**Elastic constant C33, density and volume per atom of crystals of space group R3**

For this table I ran Quantum ESPRESSO with PBEsol on 10 crystals of space group R3 and took their elastic constant C33, density and volume per atom from the output.

| crystal | C33 (GPa) | density (g/cm³) | volume per atom (Å³) |
|---|---|---|---|
| B6PN5 | 813 | 3.4 | 6.8 |
| NaHgAs3O6 | 51 | 4.4 | 18.8 |
| Zr3Si3N8 | 349 | 4.8 | 11.6 |
| LiHgAs3O6 | 57 | 4.2 | 19.0 |
| Co3PdSi4 | 366 | 7.2 | 11.4 |
| Hf3Si3N8 | 372 | 7.5 | 11.5 |
| Li2TaSbO6 | 286 | 6.6 | 10.4 |
| KHgAs3O6 | 57 | 4.4 | 19.3 |
| Al3InO6 | 356 | 5.1 | 9.5 |
| Co3IrSi4 | 427 | 8.9 | 11.3 |

Of all the crystals here, B6PN5 has the highest elastic constant C33, 813 GPa, and NaHgAs3O6 the lowest elastic constant C33, 51 GPa. Where the elastic constant C33 is higher, the volume per atom is mostly smaller. One case that goes against this is Hf3Si3N8 and Li2TaSbO6: Hf3Si3N8 has the higher elastic constant C33 of the two (372 GPa against 286 GPa), yet its volume per atom of 11.5 Å³ is larger than the 10.4 Å³ of Li2TaSbO6. If I take only the 3 crystals that contain arsenic, the elastic constant C33 averages 55 GPa. The others average 424 GPa. When only one element is replaced by the next one down its group, the elastic constant C33 goes up and down: LiHgAs3O6 57 GPa, NaHgAs3O6 51 GPa, KHgAs3O6 57 GPa.